## The ionisation energy, surface energy and band gap of films that contain zinc

We consider here 11 films that contain zinc, whose ionisation energy, surface energy and band gap were computed with PBE in VASP and are listed in the table that follows.

```
crystal           crystal structure    film  ionisation energy (eV)  surface energy (J/m²)  band gap (eV)
Cs2CaZnBr6(110)               Fm-3m  15.7 Å                     6.4                  0.184            2.7
ZnS(10-10)                 wurtzite  13.3 Å                     6.0                  0.376            2.2
MgZn2CdO4(010)                   Cm   5.1 Å                     5.8                  0.906            1.5
MgZnCd2S2O2(110)               Amm2   7.0 Å                     5.6                  0.646            1.5
ZnGeN2(11-20)                  P3m1   4.8 Å                     5.6                  1.176            0.5
MgZn2CdTe4(010)                  Cm  11.2 Å                     5.4                  0.237            1.6
ZnGeP2(110)                   I-42d   7.8 Å                     5.3                  0.722            0.7
Zn4CdTe5(100)                 I-4m2   6.6 Å                     5.2                  0.246            1.6
Mg2ZnCdO4(110)                 P4mm   4.4 Å                     5.1                  0.621            1.4
CaZn2As2(10-11)               P-3m1   9.7 Å                     4.7                  0.691            0.8
CaZn2Sb2(10-11)               P-3m1  13.8 Å                     3.9                  0.279            0.3
```

The band gap is largest for Cs2CaZnBr6(110), with 2.7 eV, and smallest for CaZn2Sb2(10-11), with 0.3 eV. The band gap and the ionisation energy broadly rise together: where the one is larger, the other is usually higher as well. The tendency does not hold for Zn4CdTe5(100) and ZnGeN2(11-20). Although the band gap of Zn4CdTe5(100) is larger (1.6 eV as against 0.5 eV), its ionisation energy of 5.2 eV is lower than the 5.6 eV of ZnGeN2(11-20).